# Calculated distance to the site's neighbours and change in volume per atom of point defects in crystals that contain mercury

We consider 7 point defects in crystals that contain mercury. Their distance to the site's neighbours and change in volume per atom were calculated at the PBE level with VASP and are listed in the table.

```
crystal,crystal structure,defect,mean distance to neighbours (Å),change in volume (%)
MgZn2HgS4,P3m1,"Cl-doped, cell of 32 atoms",2.74,1.56
Zn3HgSe2S2,Cm,8.33% Al,2.36,1.15
CdHgTeSe,Pmm2,12.5% Cl,3.10,1.00
Cd3HgTe4,R3m,"Se-doped, cell of 32 atoms",2.74,-1.15
HgCdTe2,P-4m2,"Au-doped, cell of 32 atoms",2.75,-1.25
Mg6HgSn,P4/mmm,"As-doped, cell of 32 atoms",3.13,-1.46
Hg4Te3Se,P-43m,"Zn-doped, cell of 32 atoms",2.66,-1.48
```

The change in volume per atom ranges from -1.48 % for Zn-doped Hg4Te3Se to 1.56 % for Cl-doped MgZn2HgS4. No systematic connection between the distance to the site's neighbours and the change in volume per atom is apparent in these results. Cl-doped MgZn2HgS4 and Au-doped HgCdTe2 have nearly the same distance to the site's neighbours, 2.74 Å and 2.75 Å, but clearly different changes in volume per atom, 1.56 % and -1.25 %.